For 9 crystals of three elements I calculated the band gaps with r2SCAN+rVV10, using the unnamed plane-wave code, and the following table sets out the results. I have included the mean atomic mass, but it was not calculated in the same sense as the other columns. It comes from the formula alone.

```
crystal                     band gap (eV)  mean atomic mass (u)
LiNbO3 (R-3)                          4.4                 29.57
MgGeN2 (Pna2_1)                       3.3                 31.24
SrTiO3 (I4/mcm)                       2.3                 36.70
Mg3PbO4 (Pm)                          1.8                 43.01
BaTiO3 (R3m)                          2.7                 46.64
ZnWO4 (P2/c)                          3.3                 52.20
TlMnCl3 (cubic perovskite)            2.1                 73.13
TlMnCl3 (Pm-3m)                       2.1                 73.13
CsSnI3 (cubic perovskite)             0.3                126.46
```

Where the band gap is larger, the mean atomic mass is mostly lower. Compare ZnWO4 and SrTiO3. The band gap is 3.3 eV for ZnWO4 and 2.3 eV for SrTiO3, the mean atomic mass 52.20 u and 36.70 u. Here the crystal with the larger band gap has the higher mean atomic mass, contrary to the trend. At one end of the range in band gap stands LiNbO3 with 4.4 eV, at the other CsSnI3 with 0.3 eV.